Results for crystals of space group P4/nmm: volume per atom and density

Here we have 13 crystals of space group P4/nmm. Their volume per atom and density were computed with PBE, using the unnamed plane-wave code. The mean atomic mass column is not a result of the calculations but follows from the formula.

```
crystal  volume per atom (Å³)  density (g/cm³)  mean atomic mass (u)
Li2W                     15.9              6.9                 65.91
MgCd2Se                  23.3              5.8                 82.02
Mo2As                    15.8              9.3                 88.94
GaSn4S3                  26.0              5.1                 80.09
RbSnTe                   36.7              5.0                110.59
NaTi2                    23.4              2.8                 39.57
Ta2F                     20.0             10.5                126.97
TaPtCl                   17.2             13.2                137.16
CsRh2                    35.6              5.3                112.91
Ga2P                     18.1              5.2                 56.81
KRu                      31.2              3.7                 70.08
Ta5Cu                    17.3             15.5                161.38
MgS                      17.9              2.6                 28.18
```

There is a clear tendency in the table for a higher mean atomic mass to come with a higher density. Look at RbSnTe and Li2W to see that the rule is not strict: RbSnTe has a higher mean atomic mass (110.59 u against 65.91 u), but a lower density (5.0 g/cm³ against 6.9 g/cm³).

Why is RbSnTe less dense than Li2W when its atoms are heavier? Each atom takes up more room (36.7 Å³ against 15.9 Å³), and that explains it. Taking the 3 crystals that contain tantalum on their own gives a mean density of 13.1 g/cm³, against 5.2 g/cm³ for the others. Keep in mind that volumes from PBE tend to be slightly larger than measured ones, which makes the densities slightly too low.